Here are 7 crystals that contain scandium. The columns show band gaps. These are calculated values. The method is PBE, and the program is Quantum ESPRESSO. These calculations used fixed structures. They had been relaxed earlier with PBEsol. One column is not computed: the mean atomic mass. It is taken from the formula.

| crystal | band gap (eV) | mean atomic mass (u) |
|---|---|---|
| Lu2ScAlO6 (P4/mmm) | 2.7 | 52 |
| Sc4AlGaN6 (Cmmm) | 0.4 | 30 |
| YSc2InN4 (I-4m2) | 0.8 | 44 |
| YSc2AlN4 (R3m) | 0.2 | 33 |
| ScAuSe2 (P3m1) | 0.0 | 100 |
| Y2Sc3N5 (I4/mmm) | 0.0 | 38 |
| Sc3In5N8 (Cmm2) | 1.0 | 51 |

There is no clear trend between the band gap and the mean atomic mass. High and low values are mixed.

Keep in mind that PBE usually gives band gaps that are too small compared with measurement.